## Table of volume per atom, minimum direct gap and lattice parameter c, crystals of space group P4/nmm

The table lists volume per atom, minimum direct gap and lattice parameter c for 7 crystals of space group P4/nmm. All values were calculated with LDA in ABINIT 10.8.3.

| crystal | volume per atom (Å³) | minimum direct gap (eV) | c (Å) |
|---|---|---|---|
| LiBeP | 12.306 | 1.5 | 5.87 |
| LiBeAs | 13.608 | 1.3 | 6.05 |
| LiBeSb | 16.888 | 0.9 | 6.40 |
| KCdP | 23.820 | 0.6 | 7.56 |
| PbIF | 24.725 | 1.5 | 8.70 |
| KCdAs | 25.436 | 0.2 | 7.72 |
| BaIF | 26.713 | 3.7 | 7.70 |

BaIF has the largest volume per atom in the table, 26.713 Å³. The smallest volume per atom belongs to LiBeP, with 12.306 Å³. A larger volume per atom mostly goes with a larger lattice parameter c. BaIF does not follow this. Its volume per atom is larger than that of PbIF, 26.713 Å³ against 24.725 Å³. Yet its lattice parameter c is smaller: 7.70 Å against 8.70 Å. Split the table by whether the crystals contain beryllium. The 3 that do have a mean volume per atom of 14.267 Å³. The others have a mean of 25.174 Å³.